# A table of calculated Debye temperature, Young's modulus and longitudinal speed of sound for crystals of space group P2_1

Using the unnamed code and PBEsol, we determined the Debye temperature, Young's modulus and longitudinal speed of sound of 12 crystals of space group P2_1. The table summarizes these results. The column for mean atomic mass followed from the composition alone and did not depend on the calculations.

| crystal | elastic Debye temperature (K) | mean atomic mass (u) | Young's modulus (GPa) | longitudinal speed of sound (km/s) |
|---|---|---|---|---|
| SiC | 796.1 | 20.05 | 220.3 | 9.00 |
| SiSn | 261.4 | 73.40 | 65.5 | 3.72 |
| SiGeN2O | 625.7 | 28.95 | 177.0 | 7.21 |
| Mg2SiSnN4 | 613.8 | 31.43 | 198.5 | 7.65 |
| ScNbO4 | 636.5 | 33.64 | 240.7 | 7.87 |
| Co2SiGe | 534.5 | 54.65 | 270.3 | 6.59 |
| SiGe | 430.1 | 50.36 | 128.0 | 5.64 |
| Re2SiGe | 359.0 | 118.28 | 250.9 | 5.18 |
| NbAlO4 | 713.0 | 30.65 | 283.0 | 8.44 |
| YTaO4 | 485.0 | 55.64 | 222.3 | 5.98 |
| SnSiO4 | 336.1 | 35.13 | 56.9 | 3.86 |
| SiGeO4 | 403.2 | 27.45 | 54.4 | 4.21 |

The highest Debye temperature in the table was found for SiC, at 796.1 K, and the lowest for SiSn, at 261.4 K. A higher longitudinal speed of sound was, as a rule, accompanied by a higher Debye temperature.

One deviation concerned Mg2SiSnN4 and SiGeN2O. Although Mg2SiSnN4 had the higher longitudinal speed of sound, with 7.65 km/s against 7.21 km/s, its Debye temperature (613.8 K) was lower than that of SiGeN2O (625.7 K). For the 3 crystals that contain tin, the mean Debye temperature came to 403.8 K. For the remaining crystals it came to 553.7 K.